Computed formation energy, density and volume per atom of selected crystals of four elements

Calculations with PBE in VASP 6.6.1 supplied the formation energy, density and volume per atom shown below for 11 crystals of four elements.

<table>
<tr><th>crystal</th><th>formation energy (eV/atom)</th><th>density (g/cm³)</th><th>volume per atom (Å³)</th></tr>
<tr><td>CaLaAlO4 (I4mm)</td><td>-3.1976</td><td>5.2</td><td>12.33</td></tr>
<tr><td>ZrSi2SnO8 (Cm)</td><td>-2.5247</td><td>2.4</td><td>22.90</td></tr>
<tr><td>Gd2YSbC (P4/mmm)</td><td>-0.6666</td><td>7.5</td><td>23.71</td></tr>
<tr><td>Mg2Hg2TeSe3 (Cm)</td><td>-0.6537</td><td>5.6</td><td>30.36</td></tr>
<tr><td>MgMn5Se3S3 (P3m1)</td><td>-0.5854</td><td>3.6</td><td>24.33</td></tr>
<tr><td>Al4GaSbP4 (Cm)</td><td>-0.4572</td><td>3.1</td><td>22.47</td></tr>
<tr><td>Ti2NbMoSi8 (Pmm2)</td><td>-0.4100</td><td>4.9</td><td>14.51</td></tr>
<tr><td>Zn3CdTe2S2 (P4/mmm)</td><td>-0.1965</td><td>5.9</td><td>22.00</td></tr>
<tr><td>In4SbAs2P (R3m)</td><td>-0.1795</td><td>5.2</td><td>30.47</td></tr>
<tr><td>Ge2As2Te4S (Cm)</td><td>-0.0174</td><td>5.3</td><td>28.96</td></tr>
<tr><td>Si2Ge2SnC (Cm)</td><td>0.2961</td><td>4.8</td><td>19.29</td></tr>
</table>

The volume per atom is largest for In4SbAs2P and smallest for CaLaAlO4, the two values being 30.47 Å³ and 12.33 Å³. Within this set, knowing the volume per atom of a crystal says little about its density. For any crystal, density follows from dividing the mean atomic mass by the volume per atom. When these are given in u and Å³ respectively, a factor of 1.6605 converts the result to g/cm³. PBE usually gives volumes slightly larger than measured, and so densities slightly too low.